This entry gives Young's modulus, bulk modulus, mean nearest-neighbour distance and density for 13 crystals that contain sodium. The values come from PET-OMAD-S calculations in UPET 0.3.1.

| crystal | Young's modulus (GPa) | bulk modulus (GPa) | mean nearest-neighbour distance (Å) | density (g/cm³) |
|---|---|---|---|---|
| K3NaH4 (Pm-3m) | 28 | 14.2 | 2.72 | 1.48 |
| NaLi3I4 (Pm-3m) | 32 | 20.3 | 3.03 | 4.13 |
| Na3LiH4 (Pm-3m) | 45 | 23.6 | 2.32 | 1.33 |
| NaNbO2 (P6_3/mmc) | 230 | 148.4 | 2.19 | 5.65 |
| NaInS2 (I-42d) | 21 | 27.3 | 2.54 | 3.19 |
| NaInSe2 (R-3m) | 58 | 40.6 | 2.82 | 5.15 |
| NaLi3Br4 (Pm-3m) | 42 | 27.9 | 2.79 | 3.49 |
| K7NaS4 (P-43m) | 25 | 21.3 | 3.11 | 1.86 |
| Na4MgCd (I422) | 10 | 13.7 | 3.18 | 2.06 |
| Na3SI (Pm-3m) | 30 | 20.4 | 2.85 | 2.60 |
| K3NaMg4Sb4 (I4mm) | 35 | 23.7 | 3.11 | 3.32 |
| NaAsSe2 (R3m) | 51 | 42.4 | 2.78 | 4.61 |
| Na2PtS2 (Immm) | 30 | 41.4 | 2.60 | 5.15 |

There is a tendency here. Crystals with a higher density usually have a higher bulk modulus. An example that breaks the trend is NaLi3I4, whose density of 4.13 g/cm³ is higher than the 1.33 g/cm³ of Na3LiH4, but whose bulk modulus of 20.3 GPa is lower than the 23.6 GPa of Na3LiH4.